# Calculated volume per atom, transverse speed of sound, shear modulus and longitudinal speed of sound of crystals that contain tantalum

Below are volume per atom, transverse speed of sound, shear modulus and longitudinal speed of sound for 16 crystals that contain tantalum, as obtained from calculations with PET-MAD-S 1.6 in UPET 0.3.1.

| crystal | structure | volume per atom (Å³) | transverse speed of sound (km/s) | shear modulus (GPa) | longitudinal speed of sound (km/s) |
|---|---|---|---|---|---|
| TaVRe2 | P2/m | 15.07 | 2.09 | 73 | 4.23 |
| Ti2Ta2CN3 | Pmm2 | 10.25 | 3.86 | 154 | 6.80 |
| TaNbC2 | P4/mmm | 11.20 | 3.49 | 135 | 6.12 |
| Hf2Ta3C5 | I4/mmm | 11.61 | 3.34 | 153 | 5.70 |
| TaNb5P6 | Imm2 | 15.94 | 3.71 | 99 | 6.47 |
| HfTiTa2N4 | Pmm2 | 10.53 | 3.90 | 194 | 6.37 |
| Zr2Ta2Si3Ge | Pm | 17.29 | 2.93 | 72 | 5.32 |
| Ti2TaMo3 | P4/mmm | 16.24 | 1.97 | 37 | 4.71 |
| Ta3MoC4 | Pmmm | 10.90 | 3.23 | 136 | 5.87 |
| ZrTaSi2Ge2 | C2 | 16.15 | 3.45 | 96 | 5.70 |
| TaNb3P4 | C2 | 15.92 | 3.59 | 98 | 6.28 |
| TaVCN | Cm | 10.09 | 4.22 | 189 | 7.03 |
| TaNb4N5 | Cm | 10.90 | 4.63 | 204 | 7.52 |
| TaNb2Si3C6 | P3m1 | 12.26 | 4.40 | 114 | 7.80 |
| TaNbN2 | Pmm2 | 10.84 | 4.31 | 215 | 6.96 |
| Ta2VN3 | R32 | 10.17 | 4.17 | 216 | 7.11 |

Of all entries, Zr2Ta2Si3Ge shows the largest volume per atom (17.29 Å³) and TaVCN the smallest (10.09 Å³). Volume per atom and shear modulus tend to move in opposite directions here. Crystals with a larger volume per atom mostly show a lower shear modulus. Compared with Ti2Ta2CN3, TaNb4N5 has a larger volume per atom (10.90 Å³ against 10.25 Å³) but a higher shear modulus (204 GPa against 154 GPa), contrary to the tendency. Separating the 6 crystals that contain nitrogen from the others gives mean volumes per atom of 10.46 Å³ and 14.26 Å³, respectively. Ta3MoC4 and TaNbN2 have nearly the same volume per atom (10.90 Å³ and 10.84 Å³) but clearly different shear moduli (136 GPa and 215 GPa).